**Table of band gaps for crystals that contain zinc**

I ran HSE06 calculations in VASP for 14 crystals that contain zinc, and the table gives their band gaps. The geometries come from a prior relaxation carried out with PBEsol. The mean atomic mass is fixed by the formula of each crystal, so it is not an output of the calculations.

```
crystal        structure  band gap (eV)  mean atomic mass (u)
ZnAlGaO4            Imma           5.04                 32.30
Mg3ZnS4             R-3m           2.82                 33.32
Zn2MoSiO7             Cm           3.76                 33.34
Zr4Zn3SnO12         Im-3           4.70                 43.59
ZnCdGeO4            Imma           2.53                 44.92
Zn3CdO4             P3m1           1.69                 46.57
SrZn2P2            P-3m1           1.46                 56.07
ZnCdCu4Sn2S8       P-42m           1.14                 57.87
MgZnCd2TeS3           Pm           2.17                 67.29
Zn2HgS3             Imm2           2.14                 71.25
ZnCd2Br4F2        I4/mmm           3.22                 71.98
BaZnAsF           P4/nmm           1.07                 74.16
ZnPbSeS           P4/mmm           0.00                 95.90
Zn3Hg3TeSe2S3       P31m           1.19                 98.30
```

Of the crystals in the table, ZnAlGaO4 has the largest band gap, at 5.04 eV, and ZnPbSeS has the smallest band gap, at 0.00 eV. Crystals with a larger band gap mostly have a lower mean atomic mass. ZnCd2Br4F2 does not follow this: its band gap is larger than that of Zn3CdO4 (3.22 eV against 1.69 eV), yet its mean atomic mass is higher (71.98 u against 46.57 u). The mean band gap is 3.54 eV for the 5 crystals that contain oxygen and 1.69 eV for all other crystals in the table.